### Calculated effective electron mass, effective hole mass and band gap for crystals that contain cadmium

Calculated effective electron mass, effective hole mass and band gap of 6 crystals that contain cadmium (PBE+D3(BJ), Quantum ESPRESSO 7.5). The crystal structures had been relaxed with PBEsol before these calculations.

| crystal | structure | electron mass (mₑ) | hole mass (mₑ) | band gap (eV) |
|---|---|---|---|---|
| AlInCdO4 | R3m | 0.23 | 2.6 | 1.085 |
| Zn3CdSeS3 | P3m1 | 0.15 | 0.3 | 1.401 |
| Mg5Cd2Hg3TeSeS8 | Pm | 0.15 | 0.3 | 0.373 |
| MgCd3Se2S2 | P3m1 | 0.12 | 0.3 | 0.947 |
| ZnCdTe2 | P3m1 | 0.08 | 0.2 | 0.883 |
| Cd3Te2Se | Imm2 | 0.06 | 0.1 | 0.595 |

The effective hole mass ranges from 0.1 mₑ for Cd3Te2Se to 2.6 mₑ for AlInCdO4. Crystals with a larger effective electron mass mostly have a larger effective hole mass. For the 3 crystals that contain tellurium, the effective hole mass averages 0.2 mₑ. The remaining crystals average 1.1 mₑ. Calculations of this kind cannot tell whether each crystal can be made, and some of them exist only on paper.